For 10 crystals that contain nickel, the table shows density of states near the Fermi level, maximum atomic spin moment and degree of spin polarisation near the Fermi level. These are results of WC calculations run in FLEUR MaX-R8.1. Before these calculations, each structure was relaxed using PBE.

| crystal | DOS within 0.2 eV of the Fermi level (states/eV per atom) | max. spin moment of an atom (μB) | degree of spin polarisation (%) |
|---|---|---|---|
| FeNiB (Fmmm) | 0.8 | 1.8 | 13 |
| LiNi2AgO4 (P2/m) | 0.4 | 1.2 | 27 |
| FeNiB2 (I-4m2) | 0.6 | 1.1 | 42 |
| Fe2Ni3 (I4/mmm) | 0.7 | 2.6 | 48 |
| Co3Ni4Cu3 (P4mm) | 1.0 | 1.7 | 55 |
| CoNiCu2 (P2/m) | 1.1 | 1.7 | 64 |
| FeCo3Ni4 (P2/m) | 1.1 | 2.7 | 71 |
| Fe4CoNi2 (R-3m) | 1.2 | 2.8 | 72 |
| Ni3Pd5 (Cmm2) | 1.6 | 0.9 | 75 |
| CoNi2Pd (I4/mmm) | 1.3 | 1.9 | 75 |

Mean degree of spin polarisation near the Fermi level: 67 % for the 5 crystals that contain cobalt, 41 % for the rest. On the whole, the density of states near the Fermi level is higher where the degree of spin polarisation near the Fermi level is higher. Not every pair follows the tendency. FeNiB2 has a higher degree of spin polarisation near the Fermi level than FeNiB (42 % and 13 %), but its density of states near the Fermi level is lower (0.6 states/eV per atom and 0.8 states/eV per atom).